# Screening of crystals that contain oxygen by degree of spin polarisation near the Fermi level and density of states near the Fermi level

This table brings together the degree of spin polarisation near the Fermi level and density of states near the Fermi level of 12 crystals that contain oxygen. The numbers come from calculations with PBE in GPAW. The crystal structures were relaxed beforehand with PBEsol. Mean atomic masses are included for reference. They come from the formulas, not from the calculations.

| crystal | structure | degree of spin polarisation (%) | mean atomic mass (u) | DOS within 0.2 eV of the Fermi level (states/eV per atom) |
|---|---|---|---|---|
| YScMn2O6 | P-3m1 | 1.08 | 33.97 | 0.13 |
| BaYFeCuO5 | P4mm | 7.98 | 47.29 | 0.23 |
| BaFeO3 | cubic perovskite | 22.89 | 48.23 | 0.23 |
| KYCu2O4 | Amm2 | 19.54 | 39.89 | 0.26 |
| TiRuPb2O6 | I4/m | 72.65 | 65.93 | 0.27 |
| Ba2FeMoO6 | P4/mmm | 34.34 | 52.24 | 0.28 |
| HfRuSn2O6 | Fm-3m | 85.46 | 61.30 | 0.29 |
| AlRuSb2O6 | C2/m | 20.05 | 46.76 | 0.35 |
| Ti3GaO6 | R3 | 13.30 | 30.93 | 0.61 |
| TiNbO4 | P-4m2 | 89.29 | 34.13 | 0.69 |
| TiOF | R-3m | 98.44 | 27.62 | 0.71 |
| Ce2AsO2 | I4/mmm | 91.23 | 77.43 | 1.84 |

At the top of the range, the degree of spin polarisation near the Fermi level of TiOF is highest, at 98.44 %. At the bottom sits YScMn2O6, with 1.08 %. The density of states near the Fermi level and the degree of spin polarisation near the Fermi level follow each other fairly well. A higher density of states near the Fermi level usually means a higher degree of spin polarisation near the Fermi level. An exception to this trend shows up with Ti3GaO6 and TiRuPb2O6. Although Ti3GaO6 has the higher density of states near the Fermi level of the two (0.61 states/eV per atom against 0.27 states/eV per atom), its degree of spin polarisation near the Fermi level is lower, at 13.30 % against 72.65 %. The same happens with AlRuSb2O6 and Ba2FeMoO6. Although AlRuSb2O6 has the higher density of states near the Fermi level of the two (0.35 states/eV per atom versus 0.28 states/eV per atom), its degree of spin polarisation near the Fermi level is lower, with 20.05 % for AlRuSb2O6 against 34.34 % for Ba2FeMoO6.